Density and volume per atom for a set of crystals that contain silicon

In this exercise we examine 13 crystals that contain silicon. The table reports their density and volume per atom, each calculated with PET-OMAD-S as implemented in UPET.

```
crystal              density (g/cm³)  volume per atom (Å³)
Si2GePbO8 (P3m1)               3.066                  20.9
Si3Ge (Pmm2)                   3.159                  20.6
PdSi (zinc blende)             5.728                  19.5
Sc2Ta2AlGa3Si4 (C2)            6.954                  15.9
Si7C (R3)                      2.799                  15.5
HfW3Si4 (Pmm2)                11.421                  15.3
Si5Ge2C3 (C2)                  3.880                  13.8
Ni2AuPtSi2 (P3m1)             11.470                  13.6
HfSi2GeSn2N8 (Pm)              5.728                  13.6
VSi (Cmmm)                     5.214                  12.6
ScGaSi2O7 (C2)                 3.925                  10.9
ZrSi3GeSnN8 (R3m)              5.539                  10.3
Si2C3 (R3m)                    3.167                   9.7
```

The volume per atom is largest for Si2GePbO8, which reaches 20.9 Å³, and smallest for Si2C3, which has 9.7 Å³. For these crystals, knowing the density tells us little about the volume per atom. The density of a crystal is its mean atomic mass divided by its volume per atom. With the mass in u and the volume in Å³, multiplying the quotient by 1.6605 gives the density in g/cm³. The crystals Si3Ge and Si2C3 have nearly the same density (3.159 g/cm³ and 3.167 g/cm³) but clearly different volumes per atom (20.6 Å³ and 9.7 Å³). Calculations such as these cannot tell us whether every crystal listed can actually be made, and some are known only on paper.